Table: elastic constant C13 and maximum zone-centre phonon frequency without LO shift of crystals that contain arsenic

Here you find 10 crystals that contain arsenic, each with its elastic constant C13 and maximum zone-centre phonon frequency without LO shift. These numbers come from SevenNet-l3i5 calculations run in SevenNet 0.13.0.

\begin{tabular}{lrr}
\hline
crystal & C13 (GPa) & max. phonon at Γ, no LO shift (cm⁻¹) \\
\hline
Ni5SiAs (P4/mmm) & 154 & 291.5 \\
CaPd2AsP (P4mm) & 80 & 328.8 \\
MgSiAs2 (I-42d) & 49 & 355.2 \\
GaAlAs2 (P-4m2) & 49 & 333.1 \\
Al3AsP2 (P3m1) & 45 & 414.4 \\
Al5As2P3 (R3m) & 44 & 425.4 \\
Al3BSb3As (R3m) & 43 & 449.5 \\
Al2Ga3AsP4 (R3m) & 39 & 408.5 \\
In4AsP2N (R3m) & 37 & 447.9 \\
Al3Ga3SbAs5 (P3m1) & 37 & 354.3 \\
\hline
\end{tabular}

The 6 crystals that contain aluminium have a mean elastic constant C13 of 43 GPa, while the others average 80 GPa. Crystals with a higher maximum zone-centre phonon frequency without LO shift mostly have a lower elastic constant C13. This does not hold for Al5As2P3 and Al3Ga3SbAs5. The maximum zone-centre phonon frequency without LO shift of Al5As2P3 is higher (425.4 cm⁻¹ against 354.3 cm⁻¹), but its elastic constant C13 of 44 GPa is higher than the 37 GPa of Al3Ga3SbAs5.